Calculated densities of states near the Fermi level, crystals that contain cobalt

The following table holds densities of states near the Fermi level of 15 crystals that contain cobalt, as computed with SCAN in VASP 6.6.1. We take structures that were relaxed beforehand with PBE, not with the method of these calculations. Mean atomic mass needs no calculation. The formula fixes it.

```
crystal      structure  mean atomic mass (u)  DOS within 0.2 eV of the Fermi level (states/eV per atom)
InCoNi        P6_3/mmc                    77                                                       1.04
KCoS2             C2/c                    41                                                       0.80
TmCo2Si2        I4/mmm                    69                                                       0.78
Mn2Co3Ni3         P4mm                    58                                                       0.61
FeCo3       Cu3Au type                    58                                                       0.58
ZrTiCoSi2        I-4m2                    51                                                       0.56
Co3PtSi4            R3                    61                                                       0.42
Co3PdSi4            R3                    49                                                       0.42
Co3NiSi4            R3                    43                                                       0.38
CaCo2Ge2        I4/mmm                    61                                                       0.36
CoIr2Si6        I4/mmm                    68                                                       0.35
Sc3CoC4           Immm                    30                                                       0.35
CoNiIr2Si4          Pm                    77                                                       0.28
CoPdSi2         Pmc2_1                    55                                                       0.27
CoNi2Si6         P-3m1                    38                                                       0.17
```

The density of states near the Fermi level spans from 0.17 states/eV per atom for CoNi2Si6 to 1.04 states/eV per atom for InCoNi. The mean atomic mass and the density of states near the Fermi level vary here without any clear connection.

TmCo2Si2 and CoIr2Si6 have nearly the same mean atomic mass (69 u and 68 u), but their density of states near the Fermi level differs clearly: 0.78 states/eV per atom against 0.35 states/eV per atom. The 9 crystals that contain silicon have a mean density of states near the Fermi level of 0.40 states/eV per atom. The others average 0.62 states/eV per atom.